Films that contain silver: computed surface energy and work function

The following table holds the surface energy and work function of 9 films that contain silver. All values come from calculations with PBEsol in VASP 6.6.1.

| crystal | crystal structure | film | surface energy (J/m²) | work function (eV) |
|---|---|---|---|---|
| AgPd3(100) | I4/mmm | 5.8 Å | 1.7 | 5.06 |
| InAgAu(11-20) | R3m | 6.2 Å | 0.6 | 4.39 |
| KAgMo2C2(11-20) | P-6m2 | 9.3 Å | 1.0 | 2.73 |
| Li3Ag2(110) | P4/mmm | 8.9 Å | 0.7 | 3.39 |
| CdAg(110) | CsCl type | 14.1 Å | 0.9 | 4.42 |
| Cu2AgSn2(100) | C2/m | 3.9 Å | 0.8 | 4.22 |
| InAgSn(010) | Amm2 | 5.2 Å | 0.7 | 4.14 |
| Y2CoAgBi2(11-20) | R3m | 7.0 Å | 1.1 | 3.81 |
| AgSi4(100) | Fmmm | 4.9 Å | 0.4 | 4.64 |

The work function spans from 2.73 eV for KAgMo2C2(11-20) to 5.06 eV for AgPd3(100). In this table the surface energy and the work function show no clear relation.